For 9 crystals of three elements, the net spin moment per atom and formation energy given here were obtained from PBEsol calculations carried out with GPAW. The mean atomic mass is fixed by the formula of each crystal and is therefore not a calculated quantity.

\begin{tabular}{lrrrr}
\hline
crystal & structure & net moment per atom (μB) & formation energy (eV/atom) & mean atomic mass (u) \\
\hline
MnZnS2 & Cm & 0.000 & -0.65 & 46 \\
CuBiF4 & Cmmm & 0.000 & -1.75 & 58 \\
CoIrSi & Pm & 0.094 & -0.50 & 93 \\
K2MnF6 & Fm-3m & 0.333 & -2.68 & 27 \\
AlCo2Ni & Pmmm & 0.665 & -0.17 & 51 \\
GaCo2Re & Heusler & 0.921 & 0.08 & 93 \\
MnNi2Sb & Heusler & 0.958 & -0.11 & 74 \\
MnAgBr2 & R3m & 1.051 & -0.07 & 81 \\
Fe4Co5Pt & Cmmm & 1.940 & 0.07 & 71 \\
\hline
\end{tabular}

At one end of the range stands GaCo2Re, whose formation energy of 0.08 eV/atom is the highest in the table, and at the other end K2MnF6, with -2.68 eV/atom. The net spin moment per atom and the formation energy tend to rise together: where the net spin moment per atom is larger, the formation energy is mostly higher too. The tendency does not hold for every pair. K2MnF6 has the larger net spin moment per atom (0.333 μB against 0.000 μB for MnZnS2), yet its formation energy of -2.68 eV/atom is lower than that of MnZnS2, at -0.65 eV/atom. A mean formation energy of -0.13 eV/atom is found for the 4 crystals that contain cobalt, against -1.05 eV/atom for all other entries.